**Worked example with aluminium vacancies in crystals that contain nitrogen: gap between filled and empty levels and maximum shift of a host atom**

Below you will find 13 aluminium vacancies in crystals that contain nitrogen. Their gap between filled and empty levels and maximum shift of a host atom were calculated with PBE, and VASP 6.6.1 was the program used.

```
crystal     crystal structure                                                                               defect  gap between filled and empty levels (eV)  max. shift of a host atom (Å)
Al6P5N                   P31m                                           Al vacancy (site 1 of 3), cell of 35 atoms                                     0.000                          1.637
AlBN2                      Cm  Al vacancy (5-fold site), −0.5% biaxial strain in the (001) plane, cell of 31 atoms                                     0.261                          0.550
Al6PN5                     Cm                                           Al vacancy (site 2 of 6), cell of 35 atoms                                     0.243                          0.550
Al4PN3                     Pm  Al vacancy (site 4 of 4), +1.5% biaxial strain in the (001) plane, cell of 31 atoms                                     0.000                          0.502
ScAl2InN4                P3m1                                           Al vacancy (site 2 of 2), cell of 31 atoms                                     0.052                          0.394
Al5As2PN2                 R3m                                           Al vacancy (site 4 of 5), cell of 29 atoms                                     0.000                          0.387
AlGa2N3                  P3m1                                           Al vacancy (site 1 of 2), cell of 35 atoms                                     0.044                          0.291
Al3Ga2InN6                 Cm                                           Al vacancy (site 1 of 3), cell of 35 atoms                                     0.175                          0.291
InAlN2                  I-42d                                                         Al vacancy, cell of 31 atoms                                     0.182                          0.280
Al5GaN6                    R3                                           Al vacancy (site 1 of 3), cell of 47 atoms                                     0.648                          0.225
AlN               zinc blende                                                         Al vacancy, cell of 31 atoms                                     0.643                          0.215
Al3Ga3As5N               Pmm2                                           Al vacancy (site 3 of 3), cell of 23 atoms                                     0.000                          0.194
Al4GaN5                  C2/m                                           Al vacancy (site 2 of 2), cell of 29 atoms                                     0.000                          0.143
```

A first guess might be that gap between filled and empty levels and maximum shift of a host atom go together, but in this table they show no clear relation.